For this table we took 8 crystals of space group Pmma that contain gold and ran PBEsol calculations in GPAW 26.7.0 to get their volume per atom and lattice parameter b. The mean atomic mass in the table was not a calculated result. It followed directly from the formula.

| crystal | volume per atom (Å³) | mean atomic mass (u) | b (Å) |
|---|---|---|---|
| AgAu | 16.94 | 152.42 | 2.849 |
| CuAu | 14.41 | 130.26 | 2.876 |
| ZnAu | 15.39 | 131.18 | 3.054 |
| CdAu | 18.22 | 154.69 | 3.085 |
| CoAuSn2 | 19.20 | 123.33 | 3.974 |
| AuTe2I | 29.89 | 144.77 | 4.080 |
| CuAuSn2 | 20.55 | 124.48 | 4.209 |
| AgAuSn2 | 22.48 | 135.56 | 4.389 |

Looking down the lattice parameter b column, AgAuSn2 came out on top with 4.389 Å, while AgAu was at the other end with 2.849 Å. Crystals whose lattice parameter b was larger usually had a volume per atom that was larger as well, with some exceptions. An exception we marked was CuAu. Its lattice parameter b of 2.876 Å was larger than the 2.849 Å of AgAu, but its volume per atom of 14.41 Å³ came out smaller than the 16.94 Å³ of AgAu.